This table gives mean nearest-neighbour distance, electron affinity and minimum direct gap for 7 films that contain phosphorus. Calculations done in GPAW 26.7.0 at the r2SCAN level.

| crystal | crystal structure | film | mean nearest-neighbour distance (Å) | electron affinity (eV) | minimum direct gap (eV) |
|---|---|---|---|---|---|
| Al2PN(11-20) | P3m1 | 8.6 Å | 1.9754 | 3.67 | 1.554 |
| Al2BAsP2(100) | Imm2 | 7.3 Å | 2.1090 | 4.54 | 1.268 |
| AlP(11-20) | wurtzite | 9.7 Å | 2.3350 | 3.74 | 2.349 |
| Al3As2P(100) | I-4m2 | 6.0 Å | 2.3950 | 5.00 | 0.817 |
| Ga3As2P(010) | Imm2 | 5.9 Å | 2.4022 | 4.80 | 1.086 |
| AlTlAsP(11-20) | P3m1 | 10.3 Å | 2.4512 | 4.26 | 0.977 |
| InP(11-20) | wurtzite | 4.1 Å | 2.4842 | 3.52 | 2.293 |

Most crystals here follow one pattern. The larger the minimum direct gap, the smaller the electron affinity. A few break it. Al2BAsP2(100) and AlTlAsP(11-20) go against this. Minimum direct gap: 1.268 eV for Al2BAsP2(100), 0.977 eV for AlTlAsP(11-20). Electron affinity: 4.54 eV for Al2BAsP2(100), 4.26 eV for AlTlAsP(11-20). So Al2BAsP2(100) has the larger minimum direct gap but the larger electron affinity.